Calculated bulk modulus and Debye temperature of crystals that contain iron

Calculations with CHGNet 0.3.0 in the chgnet package give the bulk modulus and Debye temperature listed below for 6 crystals that contain iron. The mean atomic masses are obtained from the formulas, not from the calculations.

```
crystal     structure  bulk modulus (GPa)  elastic Debye temperature (K)  mean atomic mass (u)
Ba4FeNiO8          Pc                  45                         220.56                  56.6
VFe         CsCl type                 220                         295.73                  53.4
LiNbFeBiO6         Pm                  46                         298.71                  46.1
CaFeBrO2         C2/m                  48                         268.85                  41.6
FeF2           rutile                  67                         303.81                  31.3
Ti2FeNiO6          R3                 135                         463.24                  30.6
```

On the whole, a higher Debye temperature goes together with a lower mean atomic mass in this table. The tendency does not hold for every pair. For VFe, the Debye temperature is higher than for CaFeBrO2 (295.73 K and 268.85 K), but the mean atomic mass is higher (53.4 u and 41.6 u). For LiNbFeBiO6 and FeF2, the Debye temperature is nearly equal (298.71 K and 303.81 K), while the mean atomic mass differs markedly (46.1 u and 31.3 u).